**Table: transverse speed of sound and longitudinal speed of sound of crystals that contain sulfur**

The table below gives the transverse speed of sound and longitudinal speed of sound of 11 crystals that contain sulfur, all calculated with PBEsol in VASP 6.6.1.

```
crystal     structure  transverse speed of sound (km/s)  longitudinal speed of sound (km/s)
ZrS           WC type                               4.0                                6.88
BaMg3S4         Pm-3m                               3.4                                5.95
CaCS3            R-3c                               2.3                                4.98
CaAl2S4           I-4                               2.8                                4.90
LiScTeS          Pmm2                               2.8                                4.86
Ba3CaS4         Pm-3m                               2.6                                4.63
K2Li2SeS         Imma                               2.6                                4.51
RbLiS        P6_3/mmc                               2.6                                4.37
Mg2Hg2Se3S       Fmm2                               1.6                                3.55
Ba2Se3S            P1                               1.6                                3.33
Ga4Te2Se3S         Cm                               1.9                                3.12
```

The table suggests that the longitudinal speed of sound tends to be higher in crystals whose transverse speed of sound is higher, at least as a rule. The trend breaks down for LiScTeS and CaCS3. Although LiScTeS has the higher transverse speed of sound of the two (2.8 km/s and 2.3 km/s), its longitudinal speed of sound is lower than that of CaCS3 (4.86 km/s and 4.98 km/s). The longitudinal speed of sound ranges from 3.12 km/s for Ga4Te2Se3S up to 6.88 km/s for ZrS. If you take the 4 crystals that contain selenium, their mean longitudinal speed of sound comes to 3.63 km/s, against 5.22 km/s for the remainder.